Volume per atom, minimum direct gap, formation energy and density of crystals that contain calcium

Here is a table of 8 crystals that contain calcium with their volume per atom, minimum direct gap, formation energy and density, all calculated with r2SCAN+rVV10 in VASP 6.6.1.

| crystal | structure | volume per atom (Å³) | minimum direct gap (eV) | formation energy (eV/atom) | density (g/cm³) |
|---|---|---|---|---|---|
| Ca2GeSnF8 | P4mm | 13.700 | 4.13 | -3.2365 | 4.28 |
| Na2CaH2Cl2 | P4/mmm | 23.175 | 3.14 | -1.2894 | 1.63 |
| Cs2CaH2Cl2 | P4/mmm | 30.782 | 4.34 | -1.4925 | 2.92 |
| SrCaZr2O6 | P4/mmm | 14.021 | 4.21 | -3.5769 | 4.81 |
| CaC2 | I4/mmm | 15.790 | 2.65 | -0.1852 | 2.25 |
| Ca2TaBiO6 | Pmm2 | 16.150 | 2.29 | -2.6312 | 5.82 |
| CaLaAlO4 | I4mm | 11.989 | 3.85 | -3.5976 | 5.34 |
| Rb2CaH2Cl2 | P4/mmm | 28.420 | 4.18 | -1.4777 | 2.37 |

Ca2TaBiO6 has the highest density, at 5.82 g/cm³, while Na2CaH2Cl2 has the lowest, at 1.63 g/cm³. The density and the formation energy broadly run in opposite directions here. A higher density usually means a lower formation energy, though not in every case.

Ca2TaBiO6 and SrCaZr2O6 are a case where the trend breaks. Although Ca2TaBiO6 has the higher density, at 5.82 g/cm³ versus 4.81 g/cm³, its formation energy is higher, at -2.6312 eV/atom versus -3.5769 eV/atom. Among the crystals, 3 contain oxygen. Their average density is 5.32 g/cm³, against 2.69 g/cm³ for the rest of the table.